**Calculated density of states near the Fermi level, surface energy and work function for films that contain tellurium**

The table lists density of states near the Fermi level, surface energy and work function for 9 films that contain tellurium. All values were calculated with r2SCAN in GPAW.

```
crystal            crystal structure    film  DOS within 0.2 eV of the Fermi level (states/eV per atom)  surface energy (J/m²)  work function (eV)
In2TeSe(11-20)                  R-3m   8.5 Å                                                       0.17                  0.268               4.363
Al2GaInTe3Se(010)               Immm   8.8 Å                                                       0.39                  0.287               4.378
GaIn2Te3(100)                   C2/m  19.2 Å                                                       0.38                  0.239               4.456
GaSnTe2(110)                  P4/mmm  12.2 Å                                                       0.44                  0.165               4.604
ReMoTe2S2(110)                  Imm2  15.0 Å                                                       0.31                  0.454               4.683
ReTe2(001)                      Pa-3  13.1 Å                                                       0.51                  0.622               4.751
NiTeSe(11-20)                   P3m1   9.3 Å                                                       0.46                  0.638               4.885
PdTe(10-10)                NiAs type  10.8 Å                                                       0.46                  0.456               4.908
Cd2TeSe(100)                  P4/nmm   6.3 Å                                                       0.29                  0.555               4.918
```

The work function ranges from 4.363 eV for In2TeSe(11-20) to 4.918 eV for Cd2TeSe(100). The table shows a tendency: a larger work function goes mostly with a higher surface energy.

Against the trend, GaSnTe2(110) has a larger work function than In2TeSe(11-20), 4.604 eV against 4.363 eV, and a surface energy that is lower, 0.165 J/m² against 0.268 J/m². Split the table into the 3 crystals that contain indium and the rest. The mean work function is 4.399 eV in the first group and 4.792 eV in the second.